The following table reports calculated band gap and volume per atom for 11 crystals that contain aluminium, obtained with LDA in CP2K. The mean atomic mass is determined by the composition and is therefore not an outcome of the calculations.

\begin{tabular}{lrrr}
\hline
crystal & band gap (eV) & volume per atom (Å³) & mean atomic mass (u) \\
\hline
AlB2PN2 (P3m1) & 0.000 & 9.279 & 18 \\
Zr2Al3C4 (P6\_3/mmc) & 0.000 & 11.480 & 35 \\
AlGa3SbN3 (Pmm2) & 0.000 & 15.353 & 50 \\
Al4As3P (Pm-3m) & 0.000 & 17.218 & 45 \\
AlBP2 (Pmma) & 0.000 & 18.191 & 25 \\
AlGa2InP4 (Amm2) & 1.003 & 21.032 & 51 \\
Al2Ga3As3P2 (R3m) & 1.011 & 21.295 & 55 \\
CaMgAlAgS4 (I-4) & 2.051 & 22.843 & 41 \\
AlGa2SbAs2 (Cm) & 0.610 & 24.047 & 73 \\
AlSe (P6\_3mc) & 1.034 & 24.059 & 53 \\
AlGa5Sb6 (P31m) & 0.155 & 27.861 & 92 \\
\hline
\end{tabular}

For the majority of entries, a crystal whose volume per atom is larger than that of another also has a larger band gap. Comparing AlGa5Sb6 and Al2Ga3As3P2 shows a deviation from this behaviour, since AlGa5Sb6 combines a larger volume per atom (27.861 Å³ against 21.295 Å³) with a band gap that is smaller (0.155 eV against 1.011 eV).